## A table of crystals of space group P-3m1 and their bulk modulus and minimum optical phonon frequency

The table below lists the bulk modulus and minimum optical phonon frequency of 10 crystals of space group P-3m1. All values were calculated with PBE+D3(BJ) in GPAW 26.7.0.

```json
[
  {"crystal": "TiSnS4", "bulk modulus (GPa)": 41.6, "min. optical phonon at Γ (cm⁻¹)": 33.5},
  {"crystal": "HfTiS4", "bulk modulus (GPa)": 42.9, "min. optical phonon at Γ (cm⁻¹)": 32.7},
  {"crystal": "ZrSnS4", "bulk modulus (GPa)": 38.8, "min. optical phonon at Γ (cm⁻¹)": 31.1},
  {"crystal": "Ge2P2Te", "bulk modulus (GPa)": 48.5, "min. optical phonon at Γ (cm⁻¹)": 29.8},
  {"crystal": "GeSeS", "bulk modulus (GPa)": 39.7, "min. optical phonon at Γ (cm⁻¹)": 29.0},
  {"crystal": "GeSnSe4", "bulk modulus (GPa)": 37.2, "min. optical phonon at Γ (cm⁻¹)": 27.7},
  {"crystal": "HfSnS4", "bulk modulus (GPa)": 38.2, "min. optical phonon at Γ (cm⁻¹)": 26.7},
  {"crystal": "ZrHfSe4", "bulk modulus (GPa)": 37.3, "min. optical phonon at Γ (cm⁻¹)": 26.6},
  {"crystal": "GaInS2", "bulk modulus (GPa)": 32.6, "min. optical phonon at Γ (cm⁻¹)": 21.7},
  {"crystal": "GaInSeS", "bulk modulus (GPa)": 30.9, "min. optical phonon at Γ (cm⁻¹)": 19.9}
]
```

There is a tendency here: a higher minimum optical phonon frequency usually goes along with a higher bulk modulus. Here is one case that does not fit: the minimum optical phonon frequency is 33.5 cm⁻¹ for TiSnS4 and 29.8 cm⁻¹ for Ge2P2Te, while the bulk modulus is 41.6 GPa for TiSnS4 and 48.5 GPa for Ge2P2Te, so TiSnS4 has the lower bulk modulus of the two. For TiSnS4 33.5 cm⁻¹, ZrSnS4 31.1 cm⁻¹, HfSnS4 26.7 cm⁻¹, where one element moves down its group and the rest stays the same, the minimum optical phonon frequency drops from each crystal to the next.